Mean nearest-neighbour distance and band gap calculated for films that contain hafnium

We report here the mean nearest-neighbour distance and band gap of 8 films that contain hafnium, as calculated at the r2SCAN+D3(BJ) level in the unnamed plane-wave code.

```json
[
  {"crystal": "ZrHfO4(100)", "crystal structure": "Pmmn", "film": "3.6 Å", "mean nearest-neighbour distance (Å)": 1.98, "band gap (eV)": 4.2},
  {"crystal": "Sr2HfSnO6(100)", "crystal structure": "I4/m", "film": "11.3 Å", "mean nearest-neighbour distance (Å)": 2.11, "band gap (eV)": 3.3},
  {"crystal": "HfTaNbC3(010)", "crystal structure": "Imm2", "film": "4.5 Å", "mean nearest-neighbour distance (Å)": 2.17, "band gap (eV)": 0.0},
  {"crystal": "Hf2AlPt2Sb(110)", "crystal structure": "I-42d", "film": "8.8 Å", "mean nearest-neighbour distance (Å)": 2.60, "band gap (eV)": 0.0},
  {"crystal": "Hf2InPt2Sb(110)", "crystal structure": "I-42d", "film": "8.9 Å", "mean nearest-neighbour distance (Å)": 2.68, "band gap (eV)": 0.0},
  {"crystal": "HfRh3(111)", "crystal structure": "Cu3Au type", "film": "11.2 Å", "mean nearest-neighbour distance (Å)": 2.71, "band gap (eV)": 0.0},
  {"crystal": "HfAl2(10-10)", "crystal structure": "P6_3/mmc", "film": "9.1 Å", "mean nearest-neighbour distance (Å)": 2.71, "band gap (eV)": 0.0},
  {"crystal": "HfCd(110)", "crystal structure": "P4/nmm", "film": "4.3 Å", "mean nearest-neighbour distance (Å)": 2.99, "band gap (eV)": 0.0}
]
```

Of the crystals considered, HfCd(110) has the largest mean nearest-neighbour distance, at 2.99 Å, whereas ZrHfO4(100), at 1.98 Å, has the smallest. In general, the mean nearest-neighbour distance tends to be smaller where the band gap is larger.